This brief covers 9 crystals of three elements. Their transverse speed of sound, longitudinal speed of sound and Young's modulus, as listed in the table, were calculated with PET-OMAD-S+D3(BJ) in UPET.

```
crystal       structure  transverse speed of sound (km/s)  longitudinal speed of sound (km/s)  Young's modulus (GPa)
TiSiC2           P6_3mc                               4.5                               8.886                    200
Mg3TeSe2         P6_3mc                               1.8                               4.074                     32
ZnIn2Se4           Ama2                               1.9                               3.406                     51
Cd6SeS5              Cm                               1.7                               4.013                     41
AlIn3Sb4           Pmm2                               2.0                               3.738                     57
ZnCd2Se3           Imm2                               1.8                               3.785                     48
In4As3P            Amm2                               2.2                               4.173                     69
TiRhAs     half-Heusler                               2.7                               5.546                    148
Sb4Te3Se3          C2/m                               1.8                               3.377                     56
```

In terms of Young's modulus, TiSiC2 (200 GPa) and Mg3TeSe2 (32 GPa) mark the two ends of the range. Crystals with a higher Young's modulus tend to have a higher transverse speed of sound as well. The tendency does not hold for Cd6SeS5 compared with Mg3TeSe2. Although the Young's modulus of Cd6SeS5 is higher, 41 GPa as opposed to 32 GPa, its transverse speed of sound of 1.7 km/s is lower than the 1.8 km/s of Mg3TeSe2. Averaged over the 5 crystals that contain selenium, the Young's modulus is 46 GPa. For the remaining crystals the mean is 118 GPa.